**Crystals that contain manganese: net spin moments per atom**

Below you'll find net spin moments per atom for 12 crystals that contain manganese. These are calculated values (HISS, run in the unnamed code). Mean atomic mass is just worked out from the formula, so it isn't a computed result like the other columns.

```
crystal              mean atomic mass (u)  net moment per atom (μB)
KLiMnCl6 (P312)                        35                     0.333
MnO (wurtzite)                         35                     2.500
KNaMnCl6 (P312)                        37                     0.333
KMnAgCl6 (P312)                        46                     0.333
Mn3Si (Pm-3n)                          48                     3.123
MnAlNi2 (Heusler)                      50                     1.500
MnAlCo2 (Heusler)                      50                     1.871
MnAlCu2 (Heusler)                      52                     1.091
Mn2SiGe (P2_1)                         53                     1.958
Mn3Cd2Re3Ge4 (Cmmm)                   103                     0.945
MnRu5Sn6 (C2/m)                       106                     0.639
MnCd2Re5Ge4 (Cmmm)                    125                     0.282
```

The mean atomic mass and the net spin moment per atom don't appear to be related in any obvious way here. The largest net spin moment per atom here belongs to Mn3Si, at 3.123 μB. The smallest net spin moment per atom belongs to MnCd2Re5Ge4, at 0.282 μB. Averaged over the 3 crystals that contain potassium, the net spin moment per atom is 0.333 μB, compared with 1.545 μB for the others.